For each of 8 crystals of three elements, the table gives elastic constant C13 and bulk modulus. These are PET-OMAD-S results obtained with UPET 0.3.1.

```
crystal           C13 (GPa)  bulk modulus (GPa)
Ga7Sb3P4 (R3)         32.22                  64
Zn3TeS2 (I-4m2)       52.13                  65
Zn4Te3Se (R3m)        29.38                  51
Al2BSb3 (P3m1)        36.92                  60
Ti2TaW3 (P3m1)       154.67                 198
Cd4CCl4 (I4/mmm)      54.29                  71
GaPt6Sb (P4/mmm)     171.18                 206
MgTiSe3 (R-3)         45.64                  62
```

In most cases, the higher the bulk modulus, the higher the elastic constant C13. The tendency does not hold for Ga7Sb3P4 and Al2BSb3. Although the bulk modulus of Ga7Sb3P4 (64 GPa) is higher than that of Al2BSb3 (60 GPa), its elastic constant C13 (32.22 GPa) is lower than that of Al2BSb3 (36.92 GPa).